Change in volume per atom and maximum gap near the Fermi level across point defects in crystals that contain sulfur

Calculated values of change in volume per atom and maximum gap near the Fermi level for 8 point defects in crystals that contain sulfur follow. All runs used optPBE-vdW in VASP.

| crystal | crystal structure | defect | change in volume (%) | max. gap near the Fermi level (eV) |
|---|---|---|---|---|
| CuBS2 | I-42d | Ag-doped, cell of 40 atoms | 1.434 | 1.88 |
| MgCu2SiS4 | Pmn2_1 | B-doped, cell of 32 atoms | −2.348 | 1.86 |
| SiS2 | CdI2 type | Nb-doped, cell of 27 atoms | 2.421 | 0.84 |
| CuIrGeS4 | Imma | Si-doped, cell of 28 atoms | −1.246 | 0.66 |
| GeS2 | P4_2/nmc | Se-doped, cell of 24 atoms | 1.104 | 0.62 |
| Mo4Se7S | R3m | As-doped, cell of 24 atoms | −1.526 | 0.56 |
| Hf2PtS6 | P-3m1 | P-doped, cell of 36 atoms | −1.522 | 0.45 |
| In2S3 | R-3c | 6.25% Y | 0.692 | 0.39 |

Maximum gap near the Fermi level and change in volume per atom show no clear relation in this table. Ag-doped CuBS2 and B-doped MgCu2SiS4 have nearly the same maximum gap near the Fermi level (1.88 eV and 1.86 eV) but clearly different change in volume per atom: 1.434 % against −2.348 %.